Crystals that contain lanthanum: linear thermal expansion coefficient at 300 K, Poisson's ratio and formation energy

Below are 8 crystals that contain lanthanum. Their linear thermal expansion coefficient at 300 K, Poisson's ratio and formation energy come from calculations with PET-OMAD-S in UPET.

```
crystal      structure  linear thermal expansion at 300 K (×10⁻⁶/K)  Poisson's ratio  formation energy (eV/atom)
La4P3Te          Pm-3m                                         9.63           0.3830                      −1.390
La4PSe3          Pm-3m                                        11.42           0.3696                      −1.808
LaAl2      cubic Laves                                        12.28           0.2809                      −0.450
LaY3Se4          Pm-3m                                        14.87           0.3612                      −1.838
LaYSn6           Fm-3m                                        17.43           0.3863                      −0.544
K3La2YTe6         C2/m                                        19.47           0.2863                      −1.348
LaAgPb2         P4/nmm                                        21.44           0.3294                      −0.382
LaTl3       Cu3Au type                                        24.69           0.3241                      −0.338
```

The formation energy is highest for LaTl3, at −0.338 eV/atom. It is lowest for LaY3Se4, at −1.838 eV/atom. In most cases, a larger linear thermal expansion coefficient at 300 K goes with a higher formation energy. There may be exceptions.

LaY3Se4 and La4P3Te go against this trend. The linear thermal expansion coefficient at 300 K of LaY3Se4 is larger (14.87 ×10⁻⁶/K against 9.63 ×10⁻⁶/K). But its formation energy is lower (−1.838 eV/atom against −1.390 eV/atom). The same happens with K3La2YTe6 and LaAl2. K3La2YTe6 has a larger linear thermal expansion coefficient at 300 K than LaAl2, 19.47 ×10⁻⁶/K compared with 12.28 ×10⁻⁶/K. Its formation energy is lower, though: −1.348 eV/atom compared with −0.450 eV/atom.